**Computed degree of spin polarisation near the Fermi level, net spin moment per atom and density of states near the Fermi level for crystals of three elements**

Calculations with rSCAN in GPAW 26.7.0 gave the degree of spin polarisation near the Fermi level, net spin moment per atom and density of states near the Fermi level of 8 crystals of three elements, which are listed in the table. Before these calculations, the structures were relaxed with PBE. The mean atomic masses were derived from the formulas alone.

```
crystal,degree of spin polarisation (%),net moment per atom (μB),DOS within 0.2 eV of the Fermi level (states/eV per atom),mean atomic mass (u)
Hf2CrN3 (P-3m1),12.64,0.37,0.3,75
Mn3FeSi4 (R3),64.51,0.88,0.4,42
TiCr2Ge6 (C222),13.70,0.38,0.4,65
Cr2AsP (P-6m2),40.15,1.34,0.5,52
MnCoB2 (Amm2),30.43,0.60,0.5,34
FeCoB2 (Amm2),27.23,0.26,0.6,34
LaCo2As2 (I4/mmm),5.86,0.40,0.6,81
Co3Ni2Cu (P-3m1),67.72,1.14,0.9,60
```

The degree of spin polarisation near the Fermi level was highest for Co3Ni2Cu, with 67.72 %, and lowest for LaCo2As2, with 5.86 %. Where the degree of spin polarisation near the Fermi level was higher, the net spin moment per atom was usually larger too. An exception appeared between FeCoB2 and LaCo2As2. The degree of spin polarisation near the Fermi level was 27.23 % for FeCoB2 and 5.86 % for LaCo2As2, but the net spin moment per atom was 0.26 μB and 0.40 μB, so the net spin moment per atom of FeCoB2 was smaller.